## Calculated volume per atom, density and formation energy for crystals that contain germanium

We calculated the volume per atom, density and formation energy for 17 crystals that contain germanium, using PET-MAD-S 1.6 in UPET, and collected the results in the table that follows. Unlike the other columns, the mean atomic mass follows from the formula alone.

\begin{tabular}{lrrrr}
\hline
crystal & volume per atom (Å³) & mean atomic mass (u) & density (g/cm³) & formation energy (eV/atom) \\
\hline
TiPtGe (half-Heusler) & 17.54 & 105 & 9.96 & -0.974 \\
Zr2HfTaGe4 (Pmmm) & 18.24 & 104 & 9.47 & -0.407 \\
Al3Pd4Ge (R3) & 14.59 & 72 & 8.24 & -0.783 \\
GePb2Se3 (P3m1) & 27.22 & 121 & 7.36 & -0.482 \\
Ge5Sn3 (P-43m) & 27.50 & 90 & 5.43 & 0.036 \\
Ge2BC2 (I4/mmm) & 12.14 & 36 & 4.93 & 0.995 \\
GeC5 (P3m1) & 7.59 & 22 & 4.84 & 0.764 \\
Mg3In3SiGe (P1) & 22.74 & 65 & 4.73 & 0.038 \\
Si3Ge5Sn2 (R3m) & 24.24 & 68 & 4.69 & 0.068 \\
CaZrSi2Ge2 (Imm2) & 19.99 & 55 & 4.61 & -0.331 \\
ZrSi3Ge2C2 (Pmm2) & 16.09 & 43 & 4.45 & 0.118 \\
CsKGe2I6 (R3m) & 44.02 & 108 & 4.07 & -1.026 \\
Si3GeC4 (Amm2) & 10.74 & 26 & 3.96 & -0.164 \\
Si4Ge3C (Cm) & 18.14 & 43 & 3.92 & 0.244 \\
Si3Ge (P3m1) & 20.77 & 39 & 3.14 & 0.012 \\
Mg4SiGe (P4/nmm) & 21.31 & 33 & 2.57 & -0.282 \\
RbLiGe2 (Imm2) & 41.28 & 59 & 2.39 & 0.105 \\
\hline
\end{tabular}

On the whole, the higher the formation energy, the lower the mean atomic mass, as a rule rather than without fail. An exception is RbLiGe2: its formation energy is higher than that of Mg4SiGe (0.105 eV/atom against −0.282 eV/atom), yet its mean atomic mass is higher (59 u against 33 u). Averaged over the 5 crystals that contain carbon, the formation energy is 0.391 eV/atom. For the remaining ones it is −0.336 eV/atom. Of all the crystals here, the formation energy is highest for Ge2BC2 (0.995 eV/atom) and lowest for CsKGe2I6 (−1.026 eV/atom).